Calculated band gap and formation energy for crystals that contain lithium

This table holds calculated band gap and formation energy for 12 crystals that contain lithium. The method was PBE, run in VASP. One column is different: the mean atomic mass is taken from the formula, not from the calculations.

| crystal | mean atomic mass (u) | band gap (eV) | formation energy (eV/atom) |
|---|---|---|---|
| Li2Ga2SiGe3O12 (P1) | 30 | 3.1 | −1.9504 |
| Na2Li2SeS3 (P3m1) | 29 | 0.9 | −0.8487 |
| Li5HfP3 (C2/c) | 34 | 1.0 | −0.8165 |
| Li3As (Fm-3m) | 24 | 1.2 | −0.7024 |
| SrLi2Ta2Te7 (I4/mmm) | 113 | 0.0 | −0.4282 |
| Li2MgBi (P4/mmm) | 62 | 0.0 | −0.3534 |
| Li3ZnSn (R3m) | 41 | 0.0 | −0.3257 |
| LiGe (I4_1/a) | 40 | 0.0 | −0.2898 |
| LiYCu4 (F-43m) | 58 | 0.0 | −0.1984 |
| Li2In3Ag3 (Cm) | 85 | 0.0 | −0.1876 |
| LiTi2Ag (P4mm) | 53 | 0.0 | −0.0305 |
| LiMn (CsCl type) | 31 | 0.0 | 0.4552 |

On the whole, a crystal with a larger band gap has a lower formation energy. This is a tendency, not a law. Li3As is an exception. Its band gap is larger than that of Na2Li2SeS3 (1.2 eV against 0.9 eV). Yet its formation energy is higher: −0.7024 eV/atom against −0.8487 eV/atom. The highest formation energy belongs to LiMn, with 0.4552 eV/atom. The lowest formation energy belongs to Li2Ga2SiGe3O12, with −1.9504 eV/atom. Whether each crystal can be made is not shown by these calculations. Some exist only on paper.